The following values of density and lattice parameter a for 8 crystals of space group Pa-3 are calculated, not measured. The calculations used r2SCAN+D3(BJ) as implemented in GPAW 26.7.0. The mean atomic mass column is derived from the formula, not from the calculations.

```
crystal  density (g/cm³)  mean atomic mass (u)  a (Å)
P                   1.49                 30.97  6.513
GeS2                4.32                 45.58  5.947
MgSe2               4.56                 60.75  6.427
SiSe2               5.38                 62.01  6.125
TiSe2               5.53                 68.60  6.274
GaAs                5.77                 72.32  6.932
TiTe2               6.23                101.02  6.861
HfTe2               8.20                144.56  7.057
```

There is a broad tendency for the lattice parameter a and the density to rise together, with some exceptions. The tendency does not hold for P and SiSe2. Although P has a larger lattice parameter a (6.513 Å, against 6.125 Å for SiSe2), its density of 1.49 g/cm³ is lower than the 5.38 g/cm³ of SiSe2. Among the 3 crystals that contain selenium, the lattice parameter a averages 6.275 Å. Among the remaining crystals it averages 6.662 Å. Of the crystals listed, HfTe2 has the largest lattice parameter a (7.057 Å) and GeS2 the smallest (5.947 Å).